Calculations with r2SCAN in VASP give the density of states near the Fermi level and work function of the 11 films with (110) faces that contain iridium listed below. Before these calculations, all structures were relaxed with a different method, PBEsol.

```
crystal	crystal structure	film	DOS within 0.2 eV of the Fermi level (states/eV per atom)	work function (eV)
AlIr(110)	CsCl type	4.2 Å	0.66	5.0
TiIrSi2(110)	Pmc2_1	8.9 Å	0.41	4.7
CdCoIrSi(110)	P4mm	4.0 Å	0.53	4.6
IrRu(110)	P4/mmm	11.4 Å	1.14	5.3
VIr(110)	P4/mmm	9.6 Å	1.06	4.8
Co3IrRu(110)	I4mm	3.7 Å	1.07	4.9
Al3Ir5W2(110)	–	11 Å, W at the surface	0.61	5.0
Zr2Al3Ir5(110)	–	11 Å, Zr at the surface	0.46	3.9
LiGa2Ir(110)	Heusler	10.6 Å	0.38	4.4
IrO2(110)	Pa-3	6.9 Å	0.60	5.3
LaIrP(110)	I4_1md	5.8 Å	0.43	3.2
```

The density of states near the Fermi level ranges from 0.38 states/eV per atom for LiGa2Ir(110) to 1.14 states/eV per atom for IrRu(110). The work function and the density of states near the Fermi level tend to rise together: a larger work function usually comes with a higher density of states near the Fermi level. IrO2(110) and Co3IrRu(110) go against the tendency. With 5.3 eV against 4.9 eV, the work function of IrO2(110) is larger, while its density of states near the Fermi level, 0.60 states/eV per atom, is lower than that of Co3IrRu(110), 1.07 states/eV per atom.